The table below lists the work function and net spin moment per atom of 10 films with (110) faces, which I calculated with LDA in Quantum ESPRESSO 7.5.

| crystal | crystal structure | film | work function (eV) | net moment per atom (μB) |
|---|---|---|---|---|
| ZnNi2O3(110) | – | 9 Å, Zn at the surface | 4.39 | 0.0 |
| MnGa(110) | P4/mmm | 7.5 Å | 4.70 | 1.2 |
| Co(110) | fcc | 7.4 Å | 4.75 | 1.7 |
| Fe2Hg3Pd5(110) | – | 11 Å, Fe at the surface | 4.87 | 0.7 |
| CoCuAg(110) | I4mm | 9.2 Å | 4.89 | 0.6 |
| MnCrGe2(110) | Heusler | 4.1 Å | 4.90 | 1.1 |
| Fe(110) | bcc | 13.6 Å | 5.23 | 2.1 |
| Cd3NiO4(110) | – | 14 Å, Ni at the surface | 5.39 | 0.1 |
| Mg3Ni2O5(110) | – | 8 Å, Ni at the surface | 5.41 | 0.1 |
| FeNi2Pt(110) | Pmmm | 4.1 Å | 5.51 | 1.2 |

I could not identify a clear trend linking the work functions to the net spin moments per atom in this set. In this set, the net spin moment per atom is largest for Fe(110) and smallest for ZnNi2O3(110).